Crystals that contain rhodium: maximum zone-centre phonon frequency without LO shift, density and mean nearest-neighbour distance

The table below lists the maximum zone-centre phonon frequency without LO shift, density and mean nearest-neighbour distance of 11 crystals that contain rhodium, as calculated with LDA in SIESTA. Unlike the other quantities, the mean atomic mass is not calculated but derived from the chemical formula.

| crystal | max. phonon at Γ, no LO shift (cm⁻¹) | density (g/cm³) | mean nearest-neighbour distance (Å) | mean atomic mass (u) |
|---|---|---|---|---|
| Al2RhIr (P4/mmm) | 439 | 11.148 | 2.566 | 87.27 |
| In3Rh2 (P-3m1) | 212 | 9.851 | 2.693 | 110.06 |
| ZrRh (CsCl type) | 171 | 9.546 | 2.799 | 97.07 |
| RhSi (P2_13) | 374 | 8.617 | 2.466 | 65.50 |
| TiAlRh2 (P4/mmm) | 329 | 8.579 | 2.603 | 70.17 |
| YRh (CsCl type) | 151 | 8.421 | 2.907 | 95.91 |
| Al2CoRh (Heusler) | 365 | 7.481 | 2.496 | 53.95 |
| RhO2 (rutile) | 781 | 7.438 | 1.925 | 44.97 |
| Al2NiRh (P4/mmm) | 421 | 7.356 | 2.491 | 53.89 |
| Al2CuRh (Heusler) | 325 | 7.136 | 2.554 | 55.10 |
| RhP4 (Immm) | 297 | 5.157 | 2.354 | 45.36 |

RhO2 stands at the upper end of the range, with a maximum zone-centre phonon frequency without LO shift of 781 cm⁻¹, and YRh at the lower end, with 151 cm⁻¹. The maximum zone-centre phonon frequency without LO shift and the mean nearest-neighbour distance move in opposite directions in most cases, though not in every pair of crystals. One departure concerns Al2RhIr and RhP4. With a maximum zone-centre phonon frequency without LO shift of 439 cm⁻¹, Al2RhIr exceeds RhP4 (297 cm⁻¹), while its mean nearest-neighbour distance, at 2.566 Å, is larger than that of RhP4, at 2.354 Å.